Each row holds one of 11 point defects in crystals that contain oxygen. The columns give maximum gap near the Fermi level and change in volume per atom. The values come from calculations with optB88-vdW in SIESTA.

```json
[
  {"crystal": "BaSrTi2O6", "crystal structure": "Amm2", "defect": "16.7% P", "max. gap near the Fermi level (eV)": 0.74, "change in volume (%)": 18.6},
  {"crystal": "SrCu2O2", "crystal structure": "I4_1/amd", "defect": "25% Cd", "max. gap near the Fermi level (eV)": 0.51, "change in volume (%)": 14.5},
  {"crystal": "MgZn2O3", "crystal structure": "R3", "defect": "8.33% Cl", "max. gap near the Fermi level (eV)": 1.52, "change in volume (%)": 6.5},
  {"crystal": "HfO2", "crystal structure": "P2_1/c", "defect": "12.5% N", "max. gap near the Fermi level (eV)": 2.83, "change in volume (%)": 1.8},
  {"crystal": "ZnO", "crystal structure": "rock salt", "defect": "12.5% N", "max. gap near the Fermi level (eV)": 0.77, "change in volume (%)": 0.1},
  {"crystal": "Ba2LiInO4", "crystal structure": "P4/mmm", "defect": "12.5% La", "max. gap near the Fermi level (eV)": 1.42, "change in volume (%)": -0.4},
  {"crystal": "LaRhO3", "crystal structure": "Pnma", "defect": "25% Sr", "max. gap near the Fermi level (eV)": 0.53, "change in volume (%)": -0.7},
  {"crystal": "Zr3SiO8", "crystal structure": "Cmmm", "defect": "Nb-doped, cell of 24 atoms", "max. gap near the Fermi level (eV)": 1.50, "change in volume (%)": -0.8},
  {"crystal": "TlSbO2", "crystal structure": "P4mm", "defect": "12.5% Zn, −2.25% biaxial strain in the (001) plane", "max. gap near the Fermi level (eV)": 1.09, "change in volume (%)": -2.0},
  {"crystal": "NaBiO3", "crystal structure": "R-3", "defect": "Mg-doped, cell of 30 atoms", "max. gap near the Fermi level (eV)": 0.45, "change in volume (%)": -2.3},
  {"crystal": "SnPbO2", "crystal structure": "Imma", "defect": "12.5% Al", "max. gap near the Fermi level (eV)": 0.91, "change in volume (%)": -3.1}
]
```

The change in volume per atom is largest for BaSrTi2O6 with 16.7% P (18.6 %). It is smallest for SnPbO2 with 12.5% Al (-3.1 %). Across this table, knowing the change in volume per atom of a crystal says little about its maximum gap near the Fermi level.